Crystals of space group R3m that contain arsenic: transverse speed of sound, elastic constant C13 and estimated Vickers hardness

Calculations with PBE in VASP 6.6.1 gave transverse speed of sound, elastic constant C13 and estimated Vickers hardness for 12 crystals of space group R3m that contain arsenic, as tabulated below.

| crystal | transverse speed of sound (km/s) | C13 (GPa) | estimated Vickers hardness (GPa) |
|---|---|---|---|
| In5Sb2As2P | 1.76 | 25 | 2.46 |
| Ga2In3Sb2As3 | 2.16 | 24 | 3.72 |
| In4SbAsP2 | 2.19 | 27 | 3.63 |
| AlIn4As4P | 2.41 | 28 | 4.28 |
| InBSbAs | 2.56 | 30 | 5.54 |
| Al2Ga2SbAs3 | 2.57 | 28 | 4.41 |
| Al5As2PN2 | 2.86 | 58 | 4.05 |
| Ga5As4P | 2.95 | 28 | 6.41 |
| Ga2AsP | 3.15 | 30 | 6.88 |
| Al4SbAsP2 | 3.49 | 34 | 5.92 |
| Al7As5P2 | 3.58 | 36 | 6.31 |
| Al5As3P2 | 3.69 | 36 | 6.43 |

Transverse speed of sound generally follows estimated Vickers hardness: crystals whose estimated Vickers hardness is higher mostly have a higher transverse speed of sound. InBSbAs and Al5As2PN2 run against this tendency. InBSbAs has the higher estimated Vickers hardness, 5.54 GPa against 4.05 GPa, yet its transverse speed of sound is lower: 2.56 km/s against 2.86 km/s.

Whether each of these crystals can actually be made is not settled by calculations of this kind. Some of them exist only on paper.